**Table of formation energy and lattice parameter a for crystals of space group Fmm2 that contain germanium**

The following table contains the formation energy and lattice parameter a of 12 crystals of space group Fmm2 that contain germanium. None of the values are measured. They were obtained from calculations with PBE in CP2K 2026.2. The mean atomic mass needs no calculation, since it is determined by the formula of each crystal.

<table>
<tr><th>crystal</th><th>mean atomic mass (u)</th><th>formation energy (eV/atom)</th><th>a (Å)</th></tr>
<tr><td>Ti2V2SiGe3</td><td>55.4</td><td>-0.308</td><td>5.85</td></tr>
<tr><td>CdRh2Ge3</td><td>89.4</td><td>-0.204</td><td>5.61</td></tr>
<tr><td>InRh2Ge3</td><td>89.8</td><td>-0.255</td><td>5.56</td></tr>
<tr><td>TaNbW6Si6Ge2</td><td>105.7</td><td>0.123</td><td>5.49</td></tr>
<tr><td>Si2GeSn</td><td>61.9</td><td>0.204</td><td>4.09</td></tr>
<tr><td>W3GeSn5</td><td>135.3</td><td>0.531</td><td>5.07</td></tr>
<tr><td>V5W3Ge</td><td>97.7</td><td>-0.021</td><td>4.37</td></tr>
<tr><td>W3GePb5</td><td>184.5</td><td>0.932</td><td>5.10</td></tr>
<tr><td>NiIr3Si2Ge2</td><td>104.6</td><td>-0.247</td><td>5.93</td></tr>
<tr><td>ZnRh2Ge3</td><td>81.5</td><td>-0.267</td><td>5.52</td></tr>
<tr><td>W3Si5Ge</td><td>85.0</td><td>-0.236</td><td>4.59</td></tr>
<tr><td>Ti2V2Si3Ge</td><td>44.3</td><td>-0.366</td><td>5.72</td></tr>
</table>

Among the crystals in the table, NiIr3Si2Ge2 has the largest lattice parameter a, at 5.93 Å, and Si2GeSn the smallest, at 4.09 Å. Crystals with a higher formation energy tend to have a smaller lattice parameter a, although the relation is not strict. A case that does not fit is that of TaNbW6Si6Ge2 and W3Si5Ge. The formation energy is 0.123 eV/atom for TaNbW6Si6Ge2 and -0.236 eV/atom for W3Si5Ge, and the lattice parameter a is 5.49 Å and 4.59 Å, so the crystal with the higher formation energy here has the larger lattice parameter a. Grouping the table shows a difference in lattice parameter a: a mean of 4.92 Å for the 5 crystals that contain tungsten, and 5.47 Å for the rest.